We calculated ionisation energy, electron affinity and minimum direct gap for 15 films with (11-20) faces with r2SCAN, running the unnamed code. The values follow.

```
crystal            crystal structure                     film  ionisation energy (eV)  electron affinity (eV)  minimum direct gap (eV)
CsKY2F8(11-20)                     –   8 Å, Cs at the surface                    7.75                   0.558                     7.22
RbGaSbH(11-20)                  P3m1                    6.5 Å                    3.96                   2.539                     1.42
Si3Sn(11-20)                     R3m         10.2 Å, H-capped                    4.72                   3.512                     1.21
ScAl6In2N9(11-20)                  –  10 Å, Sc at the surface                    4.60                   2.661                     1.99
Ga2PN(11-20)                    P3m1                    7.0 Å                    5.51                   4.117                     1.39
AlGa2SbAs2(11-20)               P3m1                    4.1 Å                    5.45                   3.642                     1.91
BaSrO2(11-20)                   R-3m                    5.7 Å                    2.68                   1.294                     1.39
InGaZnO4(11-20)                  R3m                    8.4 Å                    6.23                   4.331                     2.04
NaBiS2(11-20)                   R-3m                    6.1 Å                    4.61                   3.963                     0.65
Al2In3As5(11-20)                 R3m                    8.4 Å                    5.35                   3.846                     1.55
Pb5Te2Se2S(11-20)                R3m                    6.6 Å                    4.75                   3.901                     1.01
Si2GeSn(11-20)                   R3m          6.2 Å, H-capped                    4.86                   3.141                     1.72
K4ZnP2(11-20)                   R-3m                   11.3 Å                    2.73                   1.827                     0.92
Zn4SeS3(11-20)                  P3m1                    3.8 Å                    6.47                   2.928                     3.54
Li4CuAuSb2(11-20)                R3m                   11.3 Å                    3.59                   3.277                     0.32
```

Minimum direct gap and ionisation energy tend to rise together in this table. The tendency fails for ScAl6In2N9(11-20) and Ga2PN(11-20): minimum direct gap 1.99 eV against 1.39 eV, ionisation energy 4.60 eV against 5.51 eV. The crystal with the larger minimum direct gap, ScAl6In2N9(11-20), has the lower ionisation energy. Ionisation energy values of 2.68 eV for BaSrO2(11-20) and 4.61 eV for NaBiS2(11-20) give another exception: the ionisation energy of BaSrO2(11-20) is lower, although its minimum direct gap is larger (1.39 eV against 0.65 eV).